Table of distance to the site's neighbours and substitution energy, tantalum-doped crystals

The table lists distance to the site's neighbours and substitution energy for 6 tantalum-doped crystals. All values were calculated with LDA in Quantum ESPRESSO 7.5.

| crystal | crystal structure | defect | mean distance to neighbours (Å) | substitution energy (eV) |
|---|---|---|---|---|
| NaNbO3 | R3c | Ta-doped, cell of 40 atoms | 1.98 | −0.65 |
| WMoO6 | P4mm | Ta-doped, cell of 32 atoms | 1.96 | −0.51 |
| WMoSe4 | P-6m2 | Ta-doped, cell of 24 atoms | 2.53 | −0.25 |
| HfTiC2 | R-3m | Ta-doped, cell of 28 atoms | 2.19 | −0.18 |
| TiSiO4 | Cmmm | Ta-doped, cell of 24 atoms | 1.96 | 0.81 |
| HfN | rock salt | Ta-doped, cell of 32 atoms | 2.23 | 1.69 |

Here the substitution energy says little about the distance to the site's neighbours. No clear trend is seen. 3 crystals contain oxygen. Their mean distance to the site's neighbours is 1.97 Å. For the others it is 2.32 Å. The defects are neutral. Their energies are for atoms exchanged with the pure elements.